# Selected crystals that contain selenium: calculated band gap and formation energy

The 8 crystals that contain selenium below are listed with their band gap and formation energy, computed by r2SCAN in GPAW. Mean atomic masses are derived from the formulas, not from the calculations.

```
crystal               band gap (eV)  mean atomic mass (u)  formation energy (eV/atom)
Cd2SeS (I2_12_12_1)             1.2                 83.96                      −0.784
Ba2GeTe2Se2 (P2_1/m)            1.2                108.63                      −1.438
Cd8TeSe4S3 (P3m1)               1.2                 89.93                      −0.744
HgPb2TeSe2 (Immm)               0.0                150.09                      −0.416
KCu4Se3 (P4/mmm)                0.0                 66.27                      −0.454
FeSe4 (C2/m)                    0.0                 74.35                      −0.053
MoSnSe4 (Imma)                  0.0                 88.42                      −0.398
CsCu4Se3 (P4/mmm)               0.0                 78.00                      −0.464
```

- The formation energy is highest for FeSe4 and lowest for Ba2GeTe2Se2, at −0.053 eV/atom and −1.438 eV/atom respectively.
- The table shows a broad inverse relation between formation energy and band gap: a higher formation energy usually accompanies a smaller band gap.
- Averaged over the 3 crystals that contain tellurium, the formation energy is −0.866 eV/atom. The average over the others is −0.431 eV/atom.